Calculated data: density, mean nearest-neighbour distance and minimum direct gap of 14 crystals of space group P6_3mc. Method: r2SCAN. Program: GPAW 26.7.0. The mean atomic mass is given for reference. It follows directly from the formula.

```
crystal  density (g/cm³)  mean nearest-neighbour distance (Å)  mean atomic mass (u)  minimum direct gap (eV)
CuCSN               2.97                               1.4711                    30                      2.7
K6ZnTe4             3.16                               3.1378                    74                      2.0
HfGeO4              3.43                               1.7737                    53                      5.2
KSnP                3.55                               2.8276                    63                      1.2
KSnAs               4.09                               2.9162                    78                      0.7
NaSnSb              4.59                               3.0266                    88                      0.6
CdS                 4.74                               2.5420                    72                      1.6
MgZn2O3             4.76                               1.9697                    34                      1.9
NaSnN               4.96                               2.2955                    52                      1.8
Zn2TeS              5.08                               2.4116                    73                      0.8
GeC                 5.88                               1.9782                    42                      3.5
CdPbSe2             6.52                               2.7178                   119                      1.6
HgCdTe2             6.69                               2.8360                   142                      0.3
HfC                10.08                               2.1567                    95                      1.2
```

The minimum direct gap mostly runs against the mean atomic mass. A higher mean atomic mass tends to mean a smaller minimum direct gap. CdPbSe2 goes against this: its mean atomic mass is higher than that of Zn2TeS (119 u against 73 u), yet its minimum direct gap is larger (1.6 eV against 0.8 eV). Similar mean atomic mass does not mean similar minimum direct gap here. HfGeO4 and NaSnN have 53 u and 52 u, but 5.2 eV and 1.8 eV.